**Crystals of three elements: band gaps**

Calculated band gaps of 15 crystals of three elements are given below. Method: PBE+D3. Program: PySCF. Structures: relaxed with PBE prior to these calculations. Unlike the other values, the mean atomic mass is not computed. It is derived from the formula. PBE+D3 usually gives band gaps below measured values.

```
crystal	structure	mean atomic mass (u)	band gap (eV)
LiCuI2	P4/mmm	81.07	0.000
In2SbP	P3m1	95.59	0.000
Ga2SbP	Pmn2_1	73.05	0.000
Cs2SnI6	Fm-3m	127.33	0.159
Cd3HgS4	Pm	83.26	0.625
GaAlAs2	Pmn2_1	61.64	0.930
InAlN2	Cm	42.45	1.472
Al4As3P	Pmm2	45.46	1.501
GeSiC2	P-4m2	31.18	1.593
KAuS5	Ibam	56.62	1.679
Si2GeN4	Imma	26.40	1.807
Sr2H3I	P-3m1	50.86	2.128
Si5GeN8	R-3m	23.22	2.377
CsBiF6	R-3	56.98	2.745
CaClF	P4/nmm	31.51	6.104
```

For GeSiC2 and CaClF, mean atomic mass is almost the same (31.18 u, 31.51 u), while band gap is clearly not (1.593 eV, 6.104 eV). As a tendency, band gap is smaller in crystals whose mean atomic mass is higher. CsBiF6 and GeSiC2 depart from this. The mean atomic mass of CsBiF6 is higher (56.98 u against 31.18 u), but its band gap is larger (2.745 eV against 1.593 eV).